**Table of density of states near the Fermi level, surface energy, mean nearest-neighbour distance and net spin moment per atom for films that contain palladium**

The values below are density of states near the Fermi level, surface energy, mean nearest-neighbour distance and net spin moment per atom of 11 films that contain palladium, computed with PBE as implemented in the unnamed code.

```json
[
  {"crystal": "NiPd5(10-10)", "crystal structure": "P-3m1", "film": "9.6 Å", "DOS within 0.2 eV of the Fermi level (states/eV per atom)": 1.8, "surface energy (J/m²)": 1.54, "mean nearest-neighbour distance (Å)": 2.6371, "net moment per atom (μB)": 0.410},
  {"crystal": "NiPd(10-11)", "crystal structure": "R-3m", "film": "9.3 Å", "DOS within 0.2 eV of the Fermi level (states/eV per atom)": 1.6, "surface energy (J/m²)": 1.50, "mean nearest-neighbour distance (Å)": 2.4987, "net moment per atom (μB)": 0.518},
  {"crystal": "Ni2Pd(11-20)", "crystal structure": "P-3m1", "film": "5.3 Å", "DOS within 0.2 eV of the Fermi level (states/eV per atom)": 1.9, "surface energy (J/m²)": 1.81, "mean nearest-neighbour distance (Å)": 2.4374, "net moment per atom (μB)": 0.620},
  {"crystal": "Ni4Pd(10-11)", "crystal structure": "R-3m", "film": "6.7 Å", "DOS within 0.2 eV of the Fermi level (states/eV per atom)": 1.7, "surface energy (J/m²)": 1.92, "mean nearest-neighbour distance (Å)": 2.4330, "net moment per atom (μB)": 0.631},
  {"crystal": "MnZnPd4(010)", "crystal structure": "P2_1/m", "film": "4.1 Å", "DOS within 0.2 eV of the Fermi level (states/eV per atom)": 0.4, "surface energy (J/m²)": 1.39, "mean nearest-neighbour distance (Å)": 2.5768, "net moment per atom (μB)": 0.812},
  {"crystal": "CoPd(100)", "crystal structure": "C2/m", "film": "8.7 Å", "DOS within 0.2 eV of the Fermi level (states/eV per atom)": 1.3, "surface energy (J/m²)": 1.54, "mean nearest-neighbour distance (Å)": 2.4963, "net moment per atom (μB)": 1.145},
  {"crystal": "FeCoPd2(110)", "crystal structure": "Pmmm", "film": "4.4 Å", "DOS within 0.2 eV of the Fermi level (states/eV per atom)": 1.1, "surface energy (J/m²)": 1.55, "mean nearest-neighbour distance (Å)": 2.5011, "net moment per atom (μB)": 1.456},
  {"crystal": "FePd(11-20)", "crystal structure": "R-3m", "film": "6.8 Å", "DOS within 0.2 eV of the Fermi level (states/eV per atom)": 1.0, "surface energy (J/m²)": 1.67, "mean nearest-neighbour distance (Å)": 2.5741, "net moment per atom (μB)": 1.655},
  {"crystal": "Fe2PdPt(110)", "crystal structure": "Pmmm", "film": "6.6 Å", "DOS within 0.2 eV of the Fermi level (states/eV per atom)": 0.9, "surface energy (J/m²)": 1.69, "mean nearest-neighbour distance (Å)": 2.6319, "net moment per atom (μB)": 1.727},
  {"crystal": "Fe3CoNiPd(010)", "crystal structure": "Amm2", "film": "3.7 Å", "DOS within 0.2 eV of the Fermi level (states/eV per atom)": 1.0, "surface energy (J/m²)": 2.04, "mean nearest-neighbour distance (Å)": 2.4255, "net moment per atom (μB)": 1.966},
  {"crystal": "Fe2CoPd(110)", "crystal structure": "P4/mmm", "film": "3.9 Å", "DOS within 0.2 eV of the Fermi level (states/eV per atom)": 0.9, "surface energy (J/m²)": 1.94, "mean nearest-neighbour distance (Å)": 2.4098, "net moment per atom (μB)": 2.036}
]
```

The net spin moment per atom generally runs against the density of states near the Fermi level: a higher density of states near the Fermi level mostly comes with a smaller net spin moment per atom. Against this tendency, Fe3CoNiPd(010) combines a higher density of states near the Fermi level than MnZnPd4(010) (1.0 states/eV per atom against 0.4 states/eV per atom) with a net spin moment per atom that is larger (1.966 μB against 0.812 μB). The net spin moment per atom ranges from 0.410 μB for NiPd5(10-10) to 2.036 μB for Fe2CoPd(110).